In this experiment 11 crystals that contain phosphorus were calculated with r2SCAN in VASP, and their band gaps are set out below. Before these calculations, all structures were relaxed with PBEsol. The column of mean atomic mass derives from the formula alone, not from the calculations.

| crystal | structure | band gap (eV) | mean atomic mass (u) |
|---|---|---|---|
| Sr3P2O8 | R-3m | 6.50 | 34.83 |
| GaPO4 | P3_121 | 5.31 | 27.45 |
| Al2InP3 | I-4m2 | 1.88 | 43.62 |
| AlGa4As2P3 | R3m | 1.65 | 54.86 |
| GaInP2 | P3m1 | 1.07 | 61.62 |
| Ga3InAs2P2 | Pm | 0.91 | 66.97 |
| Ga2In2SbAs2P | Pmm2 | 0.20 | 83.96 |
| Sn3P4 | P6_3/m | 0.00 | 68.58 |
| VMnP2 | P-3m1 | 0.00 | 41.96 |
| In2Sb2As3P | Pmm2 | 0.00 | 91.11 |
| Cr6Sb5P | R32 | 0.00 | 79.31 |

The band gap and the mean atomic mass broadly run against each other: crystals whose band gap is larger mostly have a lower mean atomic mass. Ga3InAs2P2 and VMnP2 do not fit the pattern. With 0.91 eV, Ga3InAs2P2 has a larger band gap than VMnP2 with 0.00 eV, yet the mean atomic mass of Ga3InAs2P2 (66.97 u) is higher than that of VMnP2 (41.96 u). The same holds for Ga2In2SbAs2P relative to Sn3P4. Its band gap is larger (0.20 eV against 0.00 eV), while its mean atomic mass is higher (83.96 u against 68.58 u).